The mean nearest-neighbour distance, density, minimum direct gap and effective hole mass of crystals that contain hafnium

For 8 crystals that contain hafnium, we calculated the mean nearest-neighbour distance, density, minimum direct gap and effective hole mass with WC in SIESTA 5.4.2, and the results are listed in the table.

| crystal | structure | mean nearest-neighbour distance (Å) | density (g/cm³) | minimum direct gap (eV) | hole mass (mₑ) |
|---|---|---|---|---|---|
| HfZn2SiO6 | R3 | 1.866 | 7.2 | 3.5 | 3.2 |
| Zr2HfTiO8 | Cm | 2.005 | 5.5 | 3.1 | 3.1 |
| HfPbO2F2 | R3m | 2.168 | 9.2 | 3.5 | 3.1 |
| CsHfTlF6 | P3m1 | 2.199 | 6.7 | 5.9 | 2.4 |
| HfSiO4 | I4_1/amd | 1.714 | 7.0 | 5.7 | 2.2 |
| Hf3GeO8 | Immm | 1.990 | 8.7 | 2.0 | 1.8 |
| Zr2HfTiO8 | I-4 | 1.977 | 6.8 | 3.4 | 1.5 |
| HfSiC2 | P3m1 | 1.958 | 7.3 | 1.3 | 0.9 |

If we sort the table by mean nearest-neighbour distance, CsHfTlF6 comes out on top with 2.199 Å and HfSiO4 at the bottom with 1.714 Å. Sorting the table by effective hole mass does not put the mean nearest-neighbour distance in any recognisable order.